### Crystals that contain selenium: mean nearest-neighbour distance, transverse speed of sound and density

For 19 crystals that contain selenium, the mean nearest-neighbour distance, transverse speed of sound and density were computed at the PET-OMat-S+D3(BJ) level in UPET and are listed here.

| crystal | mean nearest-neighbour distance (Å) | transverse speed of sound (km/s) | density (g/cm³) |
|---|---|---|---|
| CsRbMgSe2 (P-4m2) | 3.010 | 1.587 | 3.84 |
| Cd2TeSe (R3m) | 2.696 | 1.440 | 5.66 |
| HgCdSe2 (R3m) | 2.661 | 1.427 | 6.72 |
| Mg4Te3Se (P-43m) | 2.661 | 1.712 | 3.73 |
| Mg3Zn3Te5Se (P31m) | 2.617 | 1.809 | 4.62 |
| Na4Se5S (Cm) | 2.605 | 1.756 | 3.72 |
| ZnCd8Hg3Se10S2 (P1) | 2.579 | 1.552 | 6.03 |
| Mg4Te2SeS (P-42m) | 2.561 | 1.973 | 3.42 |
| Ga4Te5Se (P1) | 2.552 | 1.804 | 5.53 |
| Zn3CdTe2Se2 (P3m1) | 2.548 | 1.789 | 5.57 |
| ZnCd4HgSe5S (P1) | 2.544 | 1.626 | 5.82 |
| Zn2CdTeSe2 (P3m1) | 2.530 | 1.831 | 5.52 |
| Zn3HgSe4 (Cm) | 2.479 | 1.897 | 6.09 |
| MgZn4Se4S (R3m) | 2.426 | 2.297 | 4.66 |
| BeCd5SeS5 (Cm) | 2.401 | 1.969 | 4.77 |
| In4Cu4Te3SeS4 (P1) | 2.396 | 1.919 | 5.55 |
| In4Cu4TeSe3S4 (P1) | 2.378 | 1.970 | 5.42 |
| Zn2BeSeS2 (P3m1) | 2.259 | 2.948 | 4.21 |
| Al4SeC2S (I-4) | 2.074 | 4.550 | 3.21 |

On the whole, the transverse speed of sound tended to be lower where the mean nearest-neighbour distance was larger. The trend did not hold for Mg3Zn3Te5Se and ZnCd4HgSe5S: Mg3Zn3Te5Se had the larger mean nearest-neighbour distance (2.617 Å, against 2.544 Å for ZnCd4HgSe5S), but its transverse speed of sound, 1.809 km/s, was higher than that of ZnCd4HgSe5S, 1.626 km/s. We saw the same kind of deviation for Mg4Te2SeS and Zn2CdTeSe2. Here Mg4Te2SeS showed the larger mean nearest-neighbour distance (2.561 Å, compared with 2.530 Å for Zn2CdTeSe2), but the transverse speed of sound computed for Mg4Te2SeS, 1.973 km/s, was higher than the 1.831 km/s computed for Zn2CdTeSe2. The transverse speed of sound was highest for Al4SeC2S (4.550 km/s) and lowest for HgCdSe2 (1.427 km/s).